## Crystals of two elements, computed density, formation energy and volume per atom

The table lists density, formation energy and volume per atom for 14 crystals of two elements, calculated with MACE-MPA-0 in MACE 0.3.16. Atomic masses were taken from the formulas. They are not calculation output.

```
crystal             mean atomic mass (u)  density (g/cm³)  formation energy (eV/atom)  volume per atom (Å³)
NiW (P4/mmm)                      121.27             15.0                      0.0584                  13.4
TaGa (P4/mmm)                     125.34             12.4                     -0.1309                  16.7
MnHg (CsCl type)                  127.76             11.6                      0.2885                  18.3
VMo4 (Fmmm)                        86.95              9.4                     -0.0605                  15.3
ScPd3 (Cu3Au type)                 91.05              9.2                     -0.8506                  16.4
Mn3Ge (P6_3/mmc)                   59.36              8.3                     -0.1068                  11.9
InSn (CsCl type)                  116.76              7.1                      0.0360                  27.3
In5Sn (C2)                        115.47              7.0                      0.0121                  27.4
NiSi (Cmmm)                        43.39              6.5                     -0.2824                  11.1
ZrSe2 (P2_1/c)                     83.06              5.9                     -1.2123                  23.5
Al5Mo (R-3c)                       38.48              4.2                     -0.2486                  15.2
Sc2O3 (R-3c)                       27.58              3.8                     -3.6677                  12.0
Al2O3 (R-3)                        20.39              3.7                     -3.1068                   9.2
Mg7Ta (Fm-3m)                      43.89              3.5                      0.2045                  21.0
```

Density is highest for NiW, at 15.0 g/cm³, and lowest for Mg7Ta, at 3.5 g/cm³. As a rule, the density is higher in crystals whose mean atomic mass is higher. InSn and VMo4 break the pattern. Mean atomic mass: 116.76 u for InSn, 86.95 u for VMo4. Density: 7.1 g/cm³ for InSn, 9.4 g/cm³ for VMo4, so the density of InSn is lower. The volume per atom of InSn is 27.3 Å³, compared with 15.3 Å³ for VMo4. This is why InSn ends up less dense although its atoms are heavier. Density is mean atomic mass over volume per atom. Comparing MnHg with NiW gives a further exception. With 127.76 u, the mean atomic mass of MnHg is higher than the 121.27 u of NiW, but the density of MnHg is lower: 11.6 g/cm³ versus 15.0 g/cm³. The lower density of MnHg comes from more room per atom, not lighter atoms. Volume per atom is 18.3 Å³ for MnHg and 13.4 Å³ for NiW. Since density is mean atomic mass divided by volume per atom, this outweighs the heavier atoms of MnHg.